### Crystals of space group P3m1: Young's modulus, elastic constant C11 and elastic constant C33

The table lists 15 crystals of space group P3m1 together with their Young's modulus, elastic constant C11 and elastic constant C33, as calculated with PET-OMAD-S in UPET.

```
crystal,Young's modulus (GPa),C11 (GPa),C33 (GPa)
ScAl4GaN6,225.38,320.0,312.4
TaNbC2,371.01,473.5,424.1
Hf2TiNb3N6,381.30,461.4,415.6
Ga2InBi3,39.60,59.9,68.3
HfTiWN3,260.56,391.4,366.1
Zr3Hf3Al6C10,353.85,391.4,350.4
VAlC2,183.45,299.0,310.5
Cd4Hg2Se5S,38.57,70.7,82.3
Ge2SnPb3,31.45,52.2,63.3
Ti8V2C3N3,176.97,324.8,328.0
ScAl2GaN4,199.51,297.4,289.9
Mg3ZnSe4,39.60,68.5,81.3
GaInP2,88.88,114.9,149.2
AlGa5PN5,205.36,259.3,313.6
AlGa3P2N2,136.29,169.4,250.6
```

As a rough rule here, the higher the elastic constant C33, the higher the Young's modulus. A case that breaks the pattern is Ti8V2C3N3 next to ScAl4GaN6. Its elastic constant C33 is higher, 328.0 GPa compared with 312.4 GPa, and still its Young's modulus is lower, 176.97 GPa compared with 225.38 GPa.